## Calculated maximum atomic spin moment and gap between filled and empty levels for point defects in crystals that contain oxygen

The table lists the maximum atomic spin moment and gap between filled and empty levels of 13 point defects in crystals that contain oxygen, calculated with HSE06@PBE in GPAW 26.7.0. The crystal structures had been relaxed with PBE before these calculations.

```
crystal,crystal structure,defect,max. spin moment of an atom (μB),gap between filled and empty levels (eV)
LiTaO3,R-3,12.5% W,0.607,1.6
LuYAl2O6,Imm2,"Zr-doped, cell of 40 atoms",0.556,1.4
Y3TaO7,Cmcm,16.7% Zr,0.492,1.1
HgSO4,–,"Al-doped, sheet, cell of 24 atoms",0.404,1.5
Ta2O5,Cmmm,10% P,0.312,1.8
GaInO3,R32,"In vacancy, cell of 39 atoms",0.309,0.5
Si3GeO8,Cmmm,6.25% N,0.297,3.0
AlGaO3,Cm,16.7% N,0.294,1.8
Al2O3,Pnnm,8.33% P,0.293,1.9
LaYNb2O8,C2,"La-on-Nb antisite (site 2 of 2), cell of 24 atoms",0.292,1.8
CsBe2BO3F2,R32,"Ge-doped, cell of 36 atoms",0.192,2.2
BiSbO4,C2/c,16.7% Pb,0.189,0.9
LaYO3,Cm,"H interstitial, cell of 31 atoms",0.050,0.8
```

The largest gap between filled and empty levels in the table was found for Si3GeO8 with 6.25% N, at 3.0 eV, and the smallest for the In vacancy in GaInO3, at 0.5 eV. Within this set of crystals, the maximum atomic spin moment showed no clear dependence on the gap between filled and empty levels.